### Calculated density and volume per atom of crystals of the Cu3Au type that contain rhodium

In this section I turn to 12 crystals of the Cu3Au type that contain rhodium. Their density and volume per atom, as listed below, come from calculations with PBE that I carried out in VASP. Unlike the other columns, the mean atomic mass requires no calculation of the kind described here, since it is fixed by the formula.

| crystal | mean atomic mass (u) | density (g/cm³) | volume per atom (Å³) |
|---|---|---|---|
| Cs3Rh | 125.41 | 4.7 | 44.3 |
| Ba3Rh | 128.72 | 5.6 | 38.0 |
| RhPb3 | 181.13 | 11.8 | 25.4 |
| Y3Rh | 92.41 | 6.1 | 25.3 |
| Hf3Rh | 159.59 | 13.4 | 19.8 |
| CsRh3 | 110.41 | 9.9 | 18.5 |
| HfRh3 | 121.81 | 13.2 | 15.3 |
| TiRh3 | 89.15 | 10.4 | 14.2 |
| RhSi3 | 46.79 | 5.5 | 14.1 |
| BeRh3 | 79.44 | 10.2 | 13.0 |
| Rh3N | 80.68 | 10.4 | 12.8 |
| Rh3B | 79.89 | 10.6 | 12.5 |

On the whole, crystals with a higher mean atomic mass also have a larger volume per atom, although the rule is not without exceptions. A counterexample: RhPb3 (mean atomic mass 181.13 u, volume per atom 25.4 Å³) and Cs3Rh (mean atomic mass 125.41 u, volume per atom 44.3 Å³). The mean atomic mass of RhPb3 is higher, yet its volume per atom is smaller. The volume per atom ranges from 12.5 Å³ for Rh3B to 44.3 Å³ for Cs3Rh.